## Calculated density and volume per atom for crystals that contain sodium

We ran PBE calculations in the unnamed plane-wave code for 16 crystals that contain sodium, and the table gives their density and volume per atom. Mean atomic masses are listed for reference. They follow from the formula alone.

| crystal | structure | mean atomic mass (u) | density (g/cm³) | volume per atom (Å³) |
|---|---|---|---|---|
| NaC3 | P6/mmm | 14.8 | 2.383 | 10.28 |
| Na4HF3 | Pmmm | 18.7 | 2.354 | 13.22 |
| Na3HSe | Pm-3m | 29.8 | 2.625 | 18.84 |
| K2NaBCl6 | P4/mmm | 32.5 | 2.049 | 26.32 |
| Na2Nb | cubic Laves | 46.3 | 3.524 | 21.81 |
| Na6Bi | P-3m1 | 49.6 | 2.355 | 34.94 |
| Na3HfO | P6/mmm | 52.7 | 2.896 | 30.21 |
| NaSe3 | Cu3Au type | 65.0 | 5.030 | 21.45 |
| Na3CuBi | Pm-3m | 68.3 | 2.681 | 42.30 |
| NaSrBr3 | cubic perovskite | 70.1 | 2.746 | 42.37 |
| NaHfO | P4/mmm | 72.5 | 6.710 | 17.94 |
| NaI | wurtzite | 74.9 | 2.717 | 45.80 |
| Na2Sb3 | P-3m1 | 82.3 | 4.819 | 28.34 |
| Na2Bi | P6/mmm | 85.0 | 4.985 | 28.31 |
| NaI2 | fluorite | 92.3 | 3.939 | 38.89 |
| NaI2 | P6_3/mmc | 92.3 | 3.796 | 40.37 |

Of all entries, NaHfO has the highest density (6.710 g/cm³) and K2NaBCl6 the lowest density (2.049 g/cm³). The density and the mean atomic mass tend to rise together: a higher density usually comes with a higher mean atomic mass. The tendency does not hold for NaHfO and NaI2 (P6_3/mmc). The density of NaHfO is higher, at 6.710 g/cm³ against 3.796 g/cm³, but its mean atomic mass is lower: 72.5 u against 92.3 u. The lower density of NaI2 (P6_3/mmc) comes from its larger volume per atom: 40.37 Å³ for NaI2 (P6_3/mmc) and 17.94 Å³ for NaHfO. This outweighs the heavier atoms of NaI2 (P6_3/mmc). The density hardly differs between NaC3 and Na6Bi, at 2.383 g/cm³ and 2.355 g/cm³, while the mean atomic mass is 14.8 u for NaC3 and 49.6 u for Na6Bi.